The table lists transverse speed of sound, elastic constant C44 and effective electron mass for 9 crystals that contain lithium, calculated with PBEsol in CP2K.

```
crystal,transverse speed of sound (km/s),C44 (GPa),electron mass (mₑ)
LiAlCd2Se4 (I-42m),1.9,24,0.147
LiZnPTe4 (I-4),1.5,16,0.683
KLi2Sb (Heusler),2.2,12,0.424
LiInS2 (I4_1/amd),3.0,34,0.482
CaLiH3 (cubic perovskite),5.6,52,0.464
CsLiI2 (P-3m1),1.2,11,0.324
LiZnPSe4 (I-4),1.8,18,0.993
Li3Cl2F (I4/mmm),3.3,25,0.534
LiZnP (half-Heusler),3.8,59,0.311
```

The elastic constant C44 ranges from 11 GPa for CsLiI2 to 59 GPa for LiZnP. As a rule, though not without exceptions, a crystal with a higher transverse speed of sound also has a higher elastic constant C44. The comparison between KLi2Sb and LiZnPSe4 breaks the pattern. The transverse speed of sound is 2.2 km/s for KLi2Sb and 1.8 km/s for LiZnPSe4, but the elastic constant C44 of KLi2Sb, 12 GPa, is lower than the 18 GPa found for LiZnPSe4.